Listed here are 10 point defects in crystals that contain nitrogen together with their defect formation energy, maximum shift of a host atom and outward shift of the neighbours, which were computed with PET-OMat-S using UPET 0.3.1.

| crystal | crystal structure | defect | defect formation energy (eV) | max. shift of a host atom (Å) | mean outward shift of neighbours (Å) |
|---|---|---|---|---|---|
| Y2Sc2InN5 | C2/m | Y vacancy, cell of 29 atoms | 8.308 | 0.182 | 0.15 |
| TaWN2 | Pmm2 | Ta-on-W antisite, cell of 32 atoms | -1.936 | 0.021 | 0.02 |
| Ta4Co2N | Fd-3m | Ta-on-Co antisite, cell of 28 atoms | 1.102 | 0.295 | 0.04 |
| SiGe5N8 | R-3m | N vacancy (next to 3 Ge and 1 Si), cell of 27 atoms | 1.705 | 0.209 | 0.05 |
| Al2GaInN4 | Pm | N vacancy (next to 3 Al and 1 Ga), cell of 31 atoms | 4.113 | 0.119 | 0.04 |
| PaN | rock salt | N vacancy, cell of 31 atoms | 1.085 | 0.006 | 0.00 |
| B2AsN | P-4m2 | As-on-N antisite, cell of 32 atoms | 0.142 | 0.375 | 0.37 |
| Si2GeN4 | P2_1/m | Ge-on-Si antisite (site 1 of 2), cell of 28 atoms | 2.564 | 0.086 | 0.08 |
| Ti4NbN5 | R-3m | Ti-on-Nb antisite, cell of 40 atoms | -1.588 | 0.068 | -0.07 |
| TaNb2CN2 | P-6m2 | C vacancy, +1.5% biaxial strain in the (0001) plane, cell of 23 atoms | 2.202 | 0.022 | 0.02 |

The maximum shift of a host atom and the outward shift of the neighbours tend to rise together: where the maximum shift of a host atom is larger, the outward shift of the neighbours is mostly larger too. The Ta-on-Co antisite in Ta4Co2N and the Ge-on-Si antisite in Si2GeN4 go against this: the Ta-on-Co antisite in Ta4Co2N has the larger maximum shift of a host atom of the two (0.295 Å against 0.086 Å), yet its outward shift of the neighbours is smaller (0.04 Å against 0.08 Å). Among the entries, the As-on-N antisite in B2AsN has the largest outward shift of the neighbours at 0.37 Å, while the Ti-on-Nb antisite in Ti4NbN5 has the smallest, at -0.07 Å.

The energies listed are for neutral defects, where atoms are exchanged with the pure elements.